Here are the calculated density and formation energy of 9 crystals of space group P4/mmm that contain oxygen. Method: PBE, run in CP2K.

```
crystal,density (g/cm³),formation energy (eV/atom)
SrCaTi2O6,4.40,-3.11
Ga3ClO4,4.83,-1.22
BaZrAl2O6,5.80,-2.85
Ba2CuTeO2,5.95,-1.67
CrRe2O9,6.09,-1.61
Sr2HfNbO6,6.52,-3.10
CaHf2ZnO6,6.87,-2.71
CaHf2PbO6,8.39,-2.95
TaInPb2O6,9.37,-1.81
```

There is no clear trend between density and formation energy among these crystals. Across the table, the density ranges from 4.40 g/cm³ for SrCaTi2O6 to 9.37 g/cm³ for TaInPb2O6.